Calculated mean nearest-neighbour distance, maximum atomic spin moment and density for crystals of four elements

The table lists 17 crystals of four elements with their mean nearest-neighbour distance, maximum atomic spin moment and density. All values were calculated with r2SCAN+D3(BJ) in VASP.

\begin{tabular}{lrrrr}
\hline
crystal & structure & mean nearest-neighbour distance (Å) & max. spin moment of an atom (μB) & density (g/cm³) \\
\hline
MnH4Cl2O2 & C2/m & 1.37 & 4.5 & 2.398 \\
MnH4S2Cl2 & C2/m & 1.71 & 4.5 & 2.184 \\
Sr2FeClO3 & P4/nmm & 2.25 & 4.0 & 4.759 \\
Cd2FeClO3 & P4/nmm & 2.15 & 3.9 & 6.278 \\
Ca2FeClO3 & P4/nmm & 2.18 & 3.9 & 3.676 \\
VPt2Te3Se3 & P3m1 & 2.59 & 2.0 & 8.550 \\
Ti2VTe2S4 & C2/m & 2.43 & 1.7 & 4.540 \\
VPtTe2S2 & P2/m & 2.49 & 1.7 & 6.942 \\
Hf2VTe2S4 & C2/m & 2.55 & 1.6 & 5.863 \\
VSnSe2S2 & P3m1 & 2.52 & 1.4 & 4.932 \\
VSnSe2S2 & Pm & 2.46 & 1.3 & 4.918 \\
Zr2TiVS8 & P-3m1 & 2.48 & 1.3 & 3.636 \\
V2WSe4S2 & P3m1 & 2.46 & 1.1 & 6.142 \\
VReTe2S2 & P-6m2 & 2.54 & 1.1 & 7.145 \\
VW3Se2S6 & P3m1 & 2.41 & 1.0 & 7.142 \\
Li2MgCuF6 & P4/mmm & 2.09 & 0.8 & 3.075 \\
CuH4Cl2O2 & Pmna & 1.34 & 0.7 & 2.669 \\
\hline
\end{tabular}

We may divide the table into two groups. The 6 crystals that contain chlorine have a mean maximum atomic spin moment of 3.6 μB. The others have one of 1.4 μB. In this table, the maximum atomic spin moment and the density show no clear relation.